We list 6 crystals that contain oxygen in the table below. Each row shows the longitudinal speed of sound and volume per atom of one crystal. These values were computed with PBE in VASP 6.6.1.

```
crystal    structure  longitudinal speed of sound (km/s)  volume per atom (Å³)
Mg3Zn2O5        C2/m                                 7.6                 9.832
Zr8O13           R-3                                 6.7                14.669
Nb2CO           P3m1                                 6.2                13.800
MgZnSn2O6         R3                                 6.1                11.803
BiVO4           Cmmm                                 5.8                13.137
ZnPdO2          Pmna                                 5.3                12.575
```

No crystal in the table has a volume per atom above that of Zr8O13, which is 14.669 Å³. None has a volume per atom below that of Mg3Zn2O5, which is 9.832 Å³. The volume per atom does not follow the longitudinal speed of sound in any clear way here. The mean volume per atom is 11.403 Å³ for the 3 crystals that contain zinc. It is 13.869 Å³ for all other crystals.

PBE usually gives volumes slightly larger than measured. Its densities are therefore slightly too low.